Here we have 7 crystals with the cubic perovskite structure. For each one, the bulk modulus and band gap were calculated with LDA in the unnamed plane-wave code.

```json
[
  {"crystal": "CsSnI3", "bulk modulus (GPa)": 21, "band gap (eV)": 0.0},
  {"crystal": "CsHgBr3", "bulk modulus (GPa)": 35, "band gap (eV)": 0.0},
  {"crystal": "KCdF3", "bulk modulus (GPa)": 74, "band gap (eV)": 2.8},
  {"crystal": "RbCdF3", "bulk modulus (GPa)": 75, "band gap (eV)": 3.0},
  {"crystal": "CsCdF3", "bulk modulus (GPa)": 76, "band gap (eV)": 3.2},
  {"crystal": "RbMnF3", "bulk modulus (GPa)": 83, "band gap (eV)": 0.9},
  {"crystal": "BaLiF3", "bulk modulus (GPa)": 93, "band gap (eV)": 6.7}
]
```

Now compare the bulk modulus with the band gap. Crystals whose bulk modulus is higher mostly have a larger band gap too. This is a tendency, not a strict rule. Not every pair follows this. For RbMnF3, the bulk modulus is 83 GPa, above the 75 GPa of RbCdF3. But the band gap of RbMnF3 is 0.9 eV, which is smaller than the 3.0 eV of RbCdF3. Take this series: KCdF3 2.8 eV, RbCdF3 3.0 eV, CsCdF3 3.2 eV. One element steps down its group. With each step the band gap increases. Group the crystals. The 3 that contain caesium have a mean band gap of 1.1 eV. The remaining ones have a mean of 3.4 eV.